We start with 9 crystals of space group Cm. Their band gaps were calculated with LDA in CP2K, and the table shows the results. The structures themselves come from an earlier relaxation with PBE+D3(BJ), not from the method used for the properties. Do not mistake the mean atomic mass for a computed property, because it comes straight from the formula of each crystal.

| crystal | band gap (eV) | mean atomic mass (u) |
|---|---|---|
| BiSb3Te6 | 0.0 | 133.99 |
| InBiSb2Te6 | 0.0 | 133.29 |
| GaSb3Te6 | 0.0 | 120.06 |
| In2SeS | 0.2 | 85.17 |
| AlB5P3N3 | 0.5 | 18.00 |
| Mo2TeS3 | 0.6 | 69.28 |
| BiPN2Cl4 | 0.8 | 51.22 |
| SbPN2Cl4 | 2.3 | 40.32 |
| AsPN2Cl4 | 2.6 | 34.46 |

The series AsPN2Cl4 2.6 eV, SbPN2Cl4 2.3 eV, BiPN2Cl4 0.8 eV shows a group trend: as the element that changes moves down its group, the band gap drops step by step. Crystals with a larger band gap tend to have a lower mean atomic mass, although the trend is not strict. BiPN2Cl4 and AlB5P3N3 are an example that does not fit. Although the band gap of BiPN2Cl4 is larger (0.8 eV, versus 0.5 eV for AlB5P3N3), its mean atomic mass is higher (51.22 u, versus 18.00 u).